# Basal-plane lattice thermal conductivity at 300 K and elastic constant C13 for a set of crystals of space group P3m1

The following table collects the calculated basal-plane lattice thermal conductivity at 300 K and elastic constant C13 of 7 crystals of space group P3m1. The calculations were carried out in UPET 0.3.1 at the PET-OMAD-S level. The mean atomic mass is determined by the formula alone and requires no calculation.

| crystal | mean atomic mass (u) | basal-plane lattice thermal conductivity at 300 K (W/(m K)) | C13 (GPa) |
|---|---|---|---|
| Cd2HgTe3 | 135 | 1.57 | 27.81 |
| CdHgS2 | 94 | 2.35 | 43.26 |
| AlGaBiAs | 95 | 3.76 | 30.28 |
| ScGaInN3 | 45 | 5.56 | 98.07 |
| In6Sb2AsP3 | 92 | 7.01 | 32.88 |
| MgCdSeS | 62 | 8.26 | 38.96 |
| SiC | 20 | 344.55 | 54.80 |

A higher mean atomic mass goes, as a rule, with a lower elastic constant C13. An exception is CdHgS2 compared with In6Sb2AsP3. Although CdHgS2 has the higher mean atomic mass, 94 u against 92 u, its elastic constant C13 of 43.26 GPa is higher than the 32.88 GPa of In6Sb2AsP3. The highest elastic constant C13 in the table belongs to ScGaInN3, with 98.07 GPa, and the lowest to Cd2HgTe3, with 27.81 GPa.